On the band gap, formation energy and mean nearest-neighbour distance of crystals of space group R-3m

For 17 crystals of space group R-3m, the band gap, formation energy and mean nearest-neighbour distance were calculated with r2SCAN+D4 in VASP 6.6.1, and the results are collected in the following table.

| crystal | band gap (eV) | formation energy (eV/atom) | mean nearest-neighbour distance (Å) |
|---|---|---|---|
| Bi3Se4 | 0.0 | -0.349 | 2.9035 |
| NaHF2 | 7.9 | -2.424 | 1.4213 |
| Sb2Se3 | 0.2 | -0.274 | 2.8310 |
| Sb2Te2Se | 0.2 | -0.200 | 2.9864 |
| Zn2GaIn3O8 | 2.1 | -1.867 | 2.0373 |
| B6As | 2.9 | -0.213 | 1.7801 |
| KN3 | 4.7 | -0.239 | 1.5928 |
| Tl2O | 0.9 | -0.706 | 2.5357 |
| K4SeS | 2.6 | -1.275 | 3.2214 |
| In2Te3 | 0.0 | -0.371 | 2.9359 |
| B6P | 2.7 | -0.332 | 1.7601 |
| AgHF2 | 1.9 | -1.402 | 1.4640 |
| LiN3 | 4.0 | -0.256 | 1.4362 |
| Zn2Al3GaO8 | 4.4 | -2.765 | 1.9205 |
| LiHF2 | 9.2 | -2.494 | 1.3508 |
| CdCl2 | 4.1 | -1.385 | 2.6442 |
| Sb2Te3 | 0.3 | -0.135 | 3.0346 |

Of the crystals listed, 3 contain fluorine. Their mean band gap is 6.3 eV, against 2.1 eV for the others. The mean nearest-neighbour distance tends to be smaller where the band gap is larger. Comparison of CdCl2 with AgHF2 shows a departure from this pattern. The band gap of CdCl2 is larger (4.1 eV compared with 1.9 eV), whereas its mean nearest-neighbour distance is larger (2.6442 Å compared with 1.4640 Å). A further exception is provided by K4SeS and Sb2Se3. The larger band gap is found for K4SeS (2.6 eV against 0.2 eV), yet its mean nearest-neighbour distance of 3.2214 Å is larger than the 2.8310 Å obtained for Sb2Se3.